### Calculated maximum atomic spin moment, bulk modulus and mean nearest-neighbour distance of crystals that contain cobalt

The table lists the maximum atomic spin moment, bulk modulus and mean nearest-neighbour distance of 6 crystals that contain cobalt, calculated with LDA in SIESTA.

```
crystal         structure  max. spin moment of an atom (μB)  bulk modulus (GPa)  mean nearest-neighbour distance (Å)
KCoF3    cubic perovskite                             2.620                96.0                                 2.14
CdCoO2              P-4m2                             2.500               130.9                                 1.98
Hf2CoPd           Heusler                             0.000               197.5                                 2.74
CoPb            CsCl type                             0.789               122.4                                 2.78
ZnCo            CsCl type                             0.539               216.8                                 2.42
CoIr               P4/mmm                             0.630               350.3                                 2.54
```

A larger maximum atomic spin moment mostly goes with a lower bulk modulus in these crystals. A deviation: CoIr has maximum atomic spin moment 0.630 μB and bulk modulus 350.3 GPa, while Hf2CoPd has maximum atomic spin moment 0.000 μB and bulk modulus 197.5 GPa. Although the maximum atomic spin moment of CoIr is larger, its bulk modulus is higher. The bulk modulus ranges from 96.0 GPa for KCoF3 to 350.3 GPa for CoIr.